Crystals with the fcc structure compared by Fermi velocity and density of states near the Fermi level

The table covers 12 crystals with the fcc structure. Each row gives Fermi velocity and density of states near the Fermi level as calculated with SCAN, using GPAW 26.7.0. These values use structures that I first relax with PBEsol.

| crystal | mean Fermi velocity (×10⁵ m/s) | DOS within 0.2 eV of the Fermi level (states/eV per atom) |
|---|---|---|
| Sc | 2.80 | 1.84 |
| Pd | 3.03 | 1.98 |
| Fe | 3.54 | 0.93 |
| Ti | 3.62 | 1.53 |
| Ni | 3.81 | 1.12 |
| Ca | 4.11 | 1.15 |
| Pt | 4.51 | 1.62 |
| La | 4.69 | 1.70 |
| Li | 8.50 | 0.47 |
| K | 8.55 | 0.72 |
| Cu | 11.43 | 0.29 |
| Ag | 14.82 | 0.25 |

Crystals with a higher density of states near the Fermi level mostly have a lower Fermi velocity, though not without exception. Compare La with Fe. The density of states near the Fermi level is 1.70 states/eV per atom for La and 0.93 states/eV per atom for Fe. The Fermi velocity is 4.69 ×10⁵ m/s and 3.54 ×10⁵ m/s. So La has the higher density of states near the Fermi level and yet the higher Fermi velocity. The density of states near the Fermi level ranges from 0.25 states/eV per atom for Ag up to 1.98 states/eV per atom for Pd.